Calculated minimum direct gap, volume per atom and density of crystals that contain beryllium

For 8 crystals that contain beryllium, the table gives minimum direct gap, volume per atom and density. The values come from HSE06 calculations run in VASP 6.6.1.

```
crystal       structure  minimum direct gap (eV)  volume per atom (Å³)  density (g/cm³)
BeTe        zinc blende                      4.5                22.285             5.09
NaBeAs         P6_3/mmc                      2.1                18.705             3.16
ZnBeSe2           I-42d                      3.6                19.847             4.86
Be2Cd3Se4S        I-4m2                      2.0                22.983             5.08
BeSe        zinc blende                      5.5                17.008             4.30
BeO           rock salt                     10.8                 5.874             3.54
MgBeHg2Te4         P3m1                      1.0                31.677             6.19
ZnBeSe2          Pmc2_1                      3.4                19.917             4.84
```

As a rule, the entries with a higher density are also those with a larger volume per atom. Compare BeTe with Be2Cd3Se4S. BeTe has the higher density, 5.09 g/cm³ against 5.08 g/cm³, and still its volume per atom of 22.285 Å³ is smaller than the 22.983 Å³ of Be2Cd3Se4S.

The density of a crystal follows from two numbers: the mean atomic mass in u and the volume per atom in Å³. Their ratio, times 1.6605, is the density in g/cm³. The highest density in the table belongs to MgBeHg2Te4, at 6.19 g/cm³, and the lowest to NaBeAs, at 3.16 g/cm³.